### Density of states near the Fermi level and defect formation energy for a set of niobium vacancies

This table gives the density of states near the Fermi level and defect formation energy of 12 niobium vacancies. The figures were calculated, using PBEsol within the unnamed code.

\begin{tabular}{lrrrr}
\hline
crystal & crystal structure & defect & DOS within 0.4 eV of the Fermi level (states/eV per atom) & defect formation energy (eV) \\
\hline
Ta7Nb9 & Pm-3m & Nb vacancy (next to 8 Nb), cell of 31 atoms & 1.22 & 2.677 \\
Nb5W2 & I4/mmm & Nb vacancy (site 2 of 3), cell of 34 atoms & 1.00 & 3.920 \\
NbCuPd6 & P4/mmm & Nb vacancy, cell of 31 atoms & 0.95 & 3.774 \\
Nb3Mo13 & Pm-3m & Nb vacancy, cell of 31 atoms & 0.66 & 3.683 \\
Ti2NbSi2 & P4/mbm & Nb vacancy, cell of 29 atoms & 0.60 & 3.658 \\
NbWTe4 & – & Nb vacancy, sheet, cell of 35 atoms & 0.54 & 2.839 \\
NbMoN2 & P-6m2 & Nb vacancy, cell of 47 atoms & 0.46 & 0.690 \\
Nb4CN2 & I-4m2 & Nb vacancy (5-fold site), cell of 34 atoms & 0.45 & 3.416 \\
NbWSi3Ge & Pm & Nb vacancy (next to 2 Ge and 8 Si), cell of 23 atoms & 0.33 & 3.848 \\
Nb2AsC & P6\_3/mmc & Nb vacancy, cell of 31 atoms & 0.30 & 3.459 \\
TiNbCN & R3m & Nb vacancy, cell of 27 atoms & 0.29 & 3.751 \\
Nb4WCN4 & P3m1 & Nb vacancy (site 2 of 4), cell of 39 atoms & 0.18 & 4.148 \\
\hline
\end{tabular}

The density of states near the Fermi level ranges from 0.18 states/eV per atom for the Nb vacancy in Nb4WCN4 up to 1.22 states/eV per atom for the Nb vacancy in Ta7Nb9. Across the table, the defect formation energy does not follow the density of states near the Fermi level in any clear way. The 4 crystals that contain carbon have a mean density of states near the Fermi level of 0.30 states/eV per atom, the others a mean of 0.72 states/eV per atom.

The energies below are for neutral defects, where atoms are exchanged with the pure elements.